## Point defects in crystals that contain molybdenum compared by change in volume per atom and distance to the site's neighbours

Using SevenNet at the SevenNet-l3i5 level, we have calculated the change in volume per atom and distance to the site's neighbours of 21 point defects in crystals that contain molybdenum, and the table below sets them side by side.

| crystal | crystal structure | defect | change in volume (%) | mean distance to neighbours (Å) |
|---|---|---|---|---|
| Nb3Mo3C5N | P31m | 16.7% Bi | 3.46 | 2.6275 |
| VMoB4 | Pmmm | Nb-doped, cell of 24 atoms | 2.42 | 2.4211 |
| MoSi4C5 | P3m1 | Sb-doped, cell of 40 atoms | 2.41 | 2.0905 |
| Ru6WMo | P-6m2 | 8.33% Ag | 1.42 | 2.7745 |
| V3Co4MoSi4 | P-43m | 25% Ga | 1.28 | 2.4212 |
| NbMoCN | P3m1 | Cl-doped, cell of 36 atoms | 0.98 | 2.4088 |
| Li2ZrMoO6 | R3 | Mg-doped, cell of 40 atoms | 0.80 | 2.0250 |
| Al2Mo | P4/mmm | Ta-doped, cell of 36 atoms | 0.76 | 2.7235 |
| ReMo3 | P4/mmm | 8.33% Ta | 0.60 | 2.7671 |
| WMo3 | P4/mmm | 25% Nb, +1.5% biaxial strain in the (001) plane | 0.48 | 2.7775 |
| WMoO6 | P4mm | N-doped, cell of 32 atoms | 0.45 | 1.7841 |
| TiNb2Mo5 | Cm | 5% Ta, −2.4% biaxial strain in the (001) plane | 0.38 | 2.9640 |
| WMo | C2/m | Ta-doped, cell of 24 atoms | 0.33 | 2.7865 |
| W5Mo2 | I4/mmm | 10% Nb | 0.31 | 2.7840 |
| NiMo | P4/mmm | 12.5% W, +1.6% biaxial strain in the (001) plane | 0.15 | 2.6579 |
| NbAl10Mo | R-3 | Mn-doped, cell of 48 atoms | -0.46 | 2.7861 |
| OsMo3 | Pm-3n | Fe-doped, cell of 32 atoms | -0.74 | 2.7460 |
| MoB | Cmcm | Mn-doped, cell of 28 atoms | -1.14 | 2.3100 |
| WMoN2 | P3m1 | 25% Mn | -1.28 | 1.8379 |
| WMoSi4 | C2/m | 25% Fe | -1.58 | 2.5792 |
| MoC | WC type | 25% Mn | -4.28 | 2.1529 |

The distance to the site's neighbours ranges from 1.7841 Å for N-doped WMoO6 up to 2.9640 Å for TiNb2Mo5 with 5% Ta. For these crystals, knowing the distance to the site's neighbours tells us little about the change in volume per atom, since the two are not clearly related here. A similar distance to the site's neighbours does not guarantee a similar change in volume per atom. For Nb3Mo3C5N with 16.7% Bi and NiMo with 12.5% W the distance to the site's neighbours is 2.6275 Å and 2.6579 Å, but the change in volume per atom is 3.46 % and 0.15 %.